## Tantalum vacancies, calculated outward shift of the neighbours and defect formation energy

Below are the outward shift of the neighbours and defect formation energy of 12 tantalum vacancies. The values come from SevenNet-l3i5 calculations done in SevenNet, not from measurement.

| crystal | crystal structure | defect | mean outward shift of neighbours (Å) | defect formation energy (eV) |
|---|---|---|---|---|
| Ta3NbO10 | Amm2 | Ta vacancy (site 3 of 3), cell of 27 atoms | −0.192 | 17.901 |
| TaNbO5 | Immm | Ta vacancy, cell of 41 atoms | 0.165 | 16.648 |
| ZrTa2C3 | P2/m | Ta vacancy (site 1 of 3), cell of 23 atoms | 0.109 | 5.062 |
| TaW | CsCl type | Ta vacancy, cell of 31 atoms | −0.116 | 3.534 |
| TaNbN2 | Imm2 | Ta vacancy, cell of 31 atoms | 0.115 | 3.456 |
| TaWSe4 | – | Ta vacancy, sheet, cell of 35 atoms | −0.024 | 3.314 |
| TiTaSi4 | F222 | Ta vacancy, cell of 47 atoms | −0.075 | 3.054 |
| TaNbW2 | P2/m | Ta vacancy, cell of 31 atoms | −0.107 | 2.653 |
| TaWCN | Pmm2 | Ta vacancy, cell of 31 atoms | 0.069 | 2.448 |
| TaCu | R-3m | Ta vacancy, cell of 31 atoms | −0.064 | 1.904 |
| Ta4Ru3W | I4/mmm | Ta vacancy, cell of 31 atoms | −0.089 | 1.719 |
| TaWN2 | Imm2 | Ta vacancy, cell of 31 atoms | 0.016 | 1.714 |

The outward shift of the neighbours does not follow the defect formation energy in any clear way in this set.

For the defect energies, the defects are taken as neutral and the atoms are exchanged with the pure elements.